We calculated the maximum zone-centre phonon frequency without LO shift and Debye temperature of 8 crystals that contain cadmium with PBEsol, using the unnamed plane-wave code, and list them in the following table.

<table>
<tr><th>crystal</th><th>max. phonon at Γ, no LO shift (cm⁻¹)</th><th>elastic Debye temperature (K)</th></tr>
<tr><td>ZnCdHgTe3 (P3m1)</td><td>178.5</td><td>164.07</td></tr>
<tr><td>Cd5Te4Se (I4/mmm)</td><td>143.3</td><td>201.53</td></tr>
<tr><td>CdSn4Te5 (I4)</td><td>110.7</td><td>201.72</td></tr>
<tr><td>CdO (wurtzite)</td><td>432.3</td><td>208.72</td></tr>
<tr><td>MgZnCd2S4 (P3m1)</td><td>367.0</td><td>260.94</td></tr>
<tr><td>MgZnCd2O4 (Amm2)</td><td>513.9</td><td>304.04</td></tr>
<tr><td>Mg3Cd3SeS5 (Pmm2)</td><td>330.1</td><td>373.07</td></tr>
<tr><td>HfCdN2 (I4_1/amd)</td><td>514.6</td><td>418.97</td></tr>
</table>

HfCdN2 has the highest Debye temperature (418.97 K) and ZnCdHgTe3 the lowest Debye temperature (164.07 K). Across the table, a higher Debye temperature and a higher maximum zone-centre phonon frequency without LO shift generally occur together. CdSn4Te5 runs against this trend: its Debye temperature is higher than that of ZnCdHgTe3 (201.72 K against 164.07 K), yet its maximum zone-centre phonon frequency without LO shift is lower (110.7 cm⁻¹ against 178.5 cm⁻¹). A mean Debye temperature of 189.11 K holds for the 3 crystals that contain tellurium, compared with 313.15 K for the remaining ones.